This table covers 13 crystals of space group I4/mmm that contain oxygen. It gives their formation energy, elastic constant C33 and transverse speed of sound, calculated with SevenNet-l3i5. The program was SevenNet 0.13.0.

| crystal | formation energy (eV/atom) | C33 (GPa) | transverse speed of sound (km/s) |
|---|---|---|---|
| Zr2TiN2O | -1.8907 | 547.79 | 3.579 |
| Na2BeO2 | -1.7985 | 163.92 | 3.214 |
| Ca5Se4O | -2.0707 | 97.07 | 2.826 |
| Hf2TiN2O | -1.9463 | 525.02 | 2.730 |
| Zn2CuO3 | -0.9931 | 212.09 | 2.717 |
| Na2CuO2 | -1.0609 | 144.48 | 2.639 |
| La2AsO2 | -2.7117 | 93.32 | 2.135 |
| La2ScO2 | -2.0868 | 38.14 | 2.051 |
| Sr4Sb2O | -1.5863 | 60.44 | 1.990 |
| Ba5Se4O | -2.0570 | 75.63 | 1.931 |
| Na2PbO2 | -0.9657 | 103.82 | 1.778 |
| K2Na2I2O | -1.3314 | 42.59 | 1.566 |
| In2TeO2 | -0.9729 | 73.27 | 1.485 |

As a rule, the elastic constant C33 is higher where the transverse speed of sound is higher. The rule is not strict. Not every pair fits. For La2ScO2 the transverse speed of sound is 2.051 km/s and the elastic constant C33 is 38.14 GPa. For Na2PbO2 they are 1.778 km/s and 103.82 GPa. The elastic constant C33 of La2ScO2 is lower, although its transverse speed of sound is higher.

Of all entries, Zr2TiN2O has the highest elastic constant C33: 547.79 GPa. At the other end is La2ScO2, with 38.14 GPa. Hf2TiN2O and Zn2CuO3 have nearly the same transverse speed of sound: 2.730 km/s and 2.717 km/s. Their elastic constant C33 differs clearly: 525.02 GPa and 212.09 GPa.

These calculations do not show whether all of these crystals can be made. Some exist only on paper.